Listed here are 12 crystals that contain mercury with their formation energy, mean nearest-neighbour distance, shear modulus and bulk modulus. The values come from calculations with PET-MAD-S 1.6, run in UPET.

```
crystal              formation energy (eV/atom)  mean nearest-neighbour distance (Å)  shear modulus (GPa)  bulk modulus (GPa)
MgZn3Hg2Se6 (Cm)                        -0.7538                                 2.50                   21               52.89
Zn2HgTe2S (P3m1)                        -0.4569                                 2.58                   20               48.59
ZnHgS2 (P6_3mc)                         -0.5867                                 2.39                   20               62.82
Hg3NF3 (Pm-3m)                          -0.6414                                 2.41                   20               94.77
HgZnTe2 (P6_3mc)                        -0.3814                                 2.70                   18               42.63
Zn3Hg3Te4Se2 (Cm)                       -0.4219                                 2.60                   17               44.97
ZnCd2HgSe4 (Cm)                         -0.6482                                 2.56                   17               49.64
Mg3ZnCd2Hg2Se8 (Cm)                     -0.9048                                 2.56                   17               48.59
CdHgSeS (Pmm2)                          -0.5123                                 2.59                   14               51.33
Li2HgSn (F-43m)                         -0.3456                                 2.93                   11               41.67
Mg4CdHg5Te10 (C2)                       -0.5965                                 2.81                   11               37.87
K6HgTe4 (P6_3mc)                        -1.1282                                 3.22                    7               15.08
```

In most cases, a crystal whose bulk modulus is higher has a smaller mean nearest-neighbour distance. CdHgSeS runs against this tendency: its bulk modulus of 51.33 GPa is higher than that of Mg3ZnCd2Hg2Se8 (48.59 GPa), yet its mean nearest-neighbour distance, 2.59 Å, is larger than the 2.56 Å of Mg3ZnCd2Hg2Se8. K6HgTe4 shows the largest mean nearest-neighbour distance in the table (3.22 Å), while ZnHgS2 shows the smallest (2.39 Å).